Computed transverse speed of sound and shear modulus for crystals that contain strontium

The transverse speed of sound and shear modulus of 11 crystals that contain strontium fill the table below. None of these numbers is measured. MACE 0.3.16 computes them all with MACE-MPA-0.

```
crystal,transverse speed of sound (km/s),shear modulus (GPa)
SrAsNO2 (P4/mmm),4.225,104
BaSrHf2O6 (Cmmm),3.479,94
SrAs2O6 (P-31m),3.441,56
Sr2FeBiO6 (Fm-3m),3.279,69
Sr2HfPbO6 (C2/m),2.977,66
SrMn2O4 (Fddd),2.786,36
BaSrCu6O8 (Immm),2.664,37
SrGaGeH (P3m1),2.547,32
SrCaPt6O8 (Pm-3),2.256,59
Sr3Ru2Br2O5 (I4/mmm),2.096,24
Sr2ZnPd2 (C2/c),1.858,21
```

SrAsNO2 has the highest transverse speed of sound in the table, 4.225 km/s, while Sr2ZnPd2 has the lowest, 1.858 km/s. Crystals with a higher shear modulus mostly have a higher transverse speed of sound as well. With a shear modulus of 59 GPa, SrCaPt6O8 outranks SrMn2O4 at 36 GPa. Its transverse speed of sound, however, comes out lower: 2.256 km/s for SrCaPt6O8 against 2.786 km/s for SrMn2O4.